### Crystals of four elements: effective electron mass and minimum direct gap

For this exercise I calculated the effective electron mass and minimum direct gap of 6 crystals of four elements with LDA+U, running VASP, and collected the results in the table below. Before these calculations, I relaxed the crystal structures with a different method, PBE. I did not calculate the mean atomic mass. It comes directly from the chemical formula.

| crystal | structure | mean atomic mass (u) | electron mass (mₑ) | minimum direct gap (eV) |
|---|---|---|---|---|
| Ca2ZrTiO6 | P4/mmm | 31.5 | 0.58 | 2.761 |
| KCuTe2H2 | Pm | 60.0 | 0.25 | 0.959 |
| Sr2TiSnO6 | Amm2 | 43.8 | 0.45 | 3.080 |
| KNaTe2H2 | Pm | 53.2 | 0.27 | 1.945 |
| KLiTe2H2 | Pm | 50.5 | 0.45 | 2.063 |
| BaSrTi2O6 | Pm | 41.7 | 0.77 | 2.822 |

In most cases, the crystals whose minimum direct gap is larger are those whose mean atomic mass is lower. Compare Sr2TiSnO6 with Ca2ZrTiO6: with minimum direct gap values of 3.080 eV and 2.761 eV, the minimum direct gap of Sr2TiSnO6 is larger. Its mean atomic mass, however, is higher, at 43.8 u against 31.5 u. I split the table into the 3 crystals that contain potassium and the remaining ones. Their mean minimum direct gaps are 1.656 eV and 2.888 eV. The largest minimum direct gap in the table belongs to Sr2TiSnO6 (3.080 eV), the smallest to KCuTe2H2 (0.959 eV).